Here we look at 16 crystals of space group R-3m. Their mean nearest-neighbour distance and density, given in the table, come from calculations with r2SCAN carried out in the unnamed plane-wave code. Only the mean atomic mass does not stem from the calculations, since the formula already determines it.

\begin{tabular}{lrrr}
\hline
crystal & mean nearest-neighbour distance (Å) & density (g/cm³) & mean atomic mass (u) \\
\hline
RbErO2 & 2.45 & 7.0 & 71.18 \\
ScTlSe2 & 2.87 & 6.5 & 101.82 \\
In & 3.17 & 7.1 & 114.82 \\
Cd3HgSe4 & 2.84 & 7.6 & 106.71 \\
Sc2Al3Ga & 2.81 & 3.8 & 40.10 \\
HfPd3 & 2.79 & 13.1 & 124.44 \\
Si3Ge3N8 & 1.83 & 5.4 & 29.59 \\
Pt & 2.75 & 21.1 & 195.08 \\
Fe4C3O & 1.98 & 6.8 & 34.43 \\
Mg2GaIn3O8 & 2.04 & 5.8 & 42.20 \\
NiCuSi4 & 2.36 & 4.7 & 39.10 \\
Li5NCl2 & 2.19 & 1.8 & 14.95 \\
B13C2 & 1.63 & 2.5 & 10.97 \\
YFe3 & 2.60 & 6.7 & 64.11 \\
NaZn4Sb2 & 2.74 & 5.7 & 75.43 \\
InCu & 2.76 & 8.3 & 89.18 \\
\hline
\end{tabular}

The mean atomic mass and the density tend to rise together: where the mean atomic mass is higher, the density is usually higher too. One exception is NaZn4Sb2 compared with Fe4C3O. Its mean atomic mass of 75.43 u exceeds the 34.43 u of Fe4C3O, while its density of 5.7 g/cm³ is lower than the 6.8 g/cm³ of Fe4C3O. The density of NaZn4Sb2 is lower than that of Fe4C3O even though NaZn4Sb2 has the heavier atoms. This is explained by the volume per atom, which is 22.16 Å³ for NaZn4Sb2 and only 8.40 Å³ for Fe4C3O. Because density equals mean atomic mass over volume per atom, the extra room taken by each atom of NaZn4Sb2 more than cancels its extra mass. A second exception appears when ScTlSe2 is compared with RbErO2. ScTlSe2 has the higher mean atomic mass (101.82 u against 71.18 u), yet its density of 6.5 g/cm³ is lower than the 7.0 g/cm³ found for RbErO2. Comparing the volumes per atom settles the question. For ScTlSe2 it is 26.16 Å³, for RbErO2 it is 16.79 Å³. Density is the mean atomic mass divided by this volume, so although the atoms of ScTlSe2 are heavier, the greater room they occupy makes ScTlSe2 the less dense of the two.